Results for films with (010) faces: surface energy and mean nearest-neighbour distance

For 13 films with (010) faces, the surface energy and mean nearest-neighbour distance were calculated with PET-MAD-S 1.6 using UPET, and the results are given below.

| crystal | crystal structure | film | surface energy (J/m²) | mean nearest-neighbour distance (Å) |
|---|---|---|---|---|
| Sc2GeTe2Se2(010) | Imm2 | 8.7 Å | 0.29 | 2.672 |
| GaAlSb2(010) | Cm | 8.4 Å | 0.49 | 2.778 |
| CaZnF4(010) | Cmmm | 3.5 Å | 0.77 | 2.090 |
| PdGe(010) | Pnma | 7.0 Å | 1.18 | 2.469 |
| Ta2VC3(010) | Immm | 8.7 Å | 1.54 | 2.093 |
| TiSiGe(010) | P2_1/c | 4.9 Å | 1.77 | 2.451 |
| SiO2(010) | Cc | 13.2 Å | 1.95 | 1.583 |
| TiSi(010) | Pnma | 7.2 Å | 2.05 | 2.451 |
| TaMo(010) | Cmmm | 14.0 Å | 2.64 | 2.739 |
| NbW(010) | Cmmm | 9.1 Å | 2.81 | 2.721 |
| Ta3CN2(010) | Amm2 | 18.3 Å | 3.06 | 2.071 |
| TiNbCN(010) | C2/m | 7.7 Å | 3.21 | 2.083 |
| W3Mo2(010) | Fmmm | 6.7 Å | 3.31 | 2.679 |

The calculated surface energy was highest for W3Mo2(010) (3.31 J/m²) and lowest for Sc2GeTe2Se2(010) (0.29 J/m²). In these results, surface energy and mean nearest-neighbour distance did not appear to be related in any clear way. The 3 crystals that contain germanium had a mean surface energy of 1.08 J/m², the others one of 2.18 J/m².